## Minimum optical phonon frequency, elastic constant C12 and lattice parameter a of crystals of space group F-43m that contain oxygen

The table gives calculated values of the minimum optical phonon frequency, elastic constant C12 and lattice parameter a for 15 crystals of space group F-43m that contain oxygen. The calculations were done in MACE with MACE-MPA-0.

| crystal | min. optical phonon at Γ (cm⁻¹) | C12 (GPa) | a (Å) |
|---|---|---|---|
| WSiO4 | -91.5 | 84.80 | 8.27 |
| MgAl4CuO8 | 157.4 | 144.26 | 8.18 |
| KBaZrNbO6 | 60.9 | 82.16 | 8.33 |
| ZnIn4CdO8 | 76.3 | 106.64 | 9.19 |
| MgZn4O8 | 65.3 | 64.46 | 8.61 |
| TiSiO4 | -58.0 | 94.16 | 7.94 |
| Mg4SiPbO8 | 130.1 | 108.06 | 8.55 |
| BaNaTiBiO6 | -87.3 | 66.15 | 8.22 |
| ZnCdRh4O8 | 118.5 | 141.82 | 8.79 |
| BaSrZrTiO6 | -73.5 | 94.09 | 8.21 |
| Al4CoCuO8 | 146.5 | 143.27 | 8.19 |
| Mg4TiSnO8 | 149.2 | 110.10 | 8.57 |
| RbIO4 | -84.5 | 10.33 | 8.42 |
| ZnIn4CuO8 | 72.5 | 97.37 | 9.04 |
| LiScIr4O8 | 80.7 | 119.55 | 8.70 |

MgAl4CuO8 has the highest minimum optical phonon frequency in the table (157.4 cm⁻¹), while the lowest minimum optical phonon frequency belongs to WSiO4 (-91.5 cm⁻¹). As a rough trend, the elastic constant C12 is higher for crystals whose minimum optical phonon frequency is higher. MgZn4O8 and WSiO4 go against this tendency. MgZn4O8 has the higher minimum optical phonon frequency of the two (65.3 cm⁻¹ against -91.5 cm⁻¹), but its elastic constant C12 (64.46 GPa) is lower than that of WSiO4 (84.80 GPa). The 4 crystals that contain magnesium have a mean minimum optical phonon frequency of 125.5 cm⁻¹, while the others have a mean minimum optical phonon frequency of 14.6 cm⁻¹. It is worth explaining the negative values in the phonon table. They are imaginary frequencies, and an imaginary frequency indicates that the structure is unstable in its current form.